### Results for crystals of space group Pmmm: lattice parameter b and density

For 10 crystals of space group Pmmm, lattice parameter b and density were calculated with rigid-ion Morse in LAMMPS and are given in the table. The mean atomic mass came from the formula, not from the calculations.

| crystal | mean atomic mass (u) | b (Å) | density (g/cm³) |
|---|---|---|---|
| TiSi2SnO8 | 29.23 | 6.24 | 4.953 |
| TiGe3O8 | 32.81 | 6.29 | 5.640 |
| TiSiO4 | 23.32 | 6.23 | 4.124 |
| ZrGe3O8 | 36.43 | 6.39 | 5.874 |
| Ti3GeO8 | 28.69 | 6.39 | 4.673 |
| TiGeO4 | 30.75 | 6.37 | 5.146 |
| SiGe3O8 | 31.16 | 6.18 | 5.660 |
| Ge3SnO8 | 38.72 | 6.35 | 6.410 |
| TiSnO4 | 38.43 | 6.59 | 5.680 |
| BaSrZrSnO6 | 53.09 | 5.85 | 6.222 |

Of the crystals listed, TiSnO4 had the largest lattice parameter b, 6.59 Å, and BaSrZrSnO6 the smallest lattice parameter b, 5.85 Å. Across these crystals, the lattice parameter b showed no clear dependence on the density. With one element moving down its group, as in TiSiO4 6.23 Å, TiGeO4 6.37 Å, TiSnO4 6.59 Å, the lattice parameter b rose every time.